**Sheets that contain zirconium and their electron affinity and mean nearest-neighbour distance**

GPAW 26.7.0 was used with PBE for all entries. The table holds electron affinity and mean nearest-neighbour distance. It covers 10 sheets that contain zirconium.

```
crystal,electron affinity (eV),mean nearest-neighbour distance (Å)
Zr2Hf2Te3Se4S,5.0,2.6938
ZrHfSe4,5.1,2.6895
Zr4Se7S,5.2,2.6645
ZrHfTiSe6,5.3,2.6277
Zr2Hf2Se3S5,5.2,2.5877
ZrHf2Se2S4,5.1,2.5841
Zr3SnS8,6.5,2.5790
ZrHfSn4S12,5.7,2.5742
ZrTiSnS6,5.9,2.4874
ZrHfTiS6,5.5,2.4814
```

Among these crystals, Zr3SnS8 has the largest electron affinity. Zr2Hf2Te3Se4S has the smallest one. A larger mean nearest-neighbour distance mostly goes with a smaller electron affinity. The link is not strict. Zr3SnS8 and ZrHfTiS6 break this trend. Zr3SnS8 has the larger mean nearest-neighbour distance of the two, 2.5790 Å against 2.4814 Å. Yet its electron affinity is larger: 6.5 eV against 5.5 eV. Consider the crystals that contain tin. There are 3 of them. On average their electron affinity is 6.0 eV, against 5.2 eV for the others. A similar mean nearest-neighbour distance does not mean a similar electron affinity. ZrHf2Se2S4 has 2.5841 Å and Zr3SnS8 has 2.5790 Å. Yet their electron affinity values are 5.1 eV and 6.5 eV.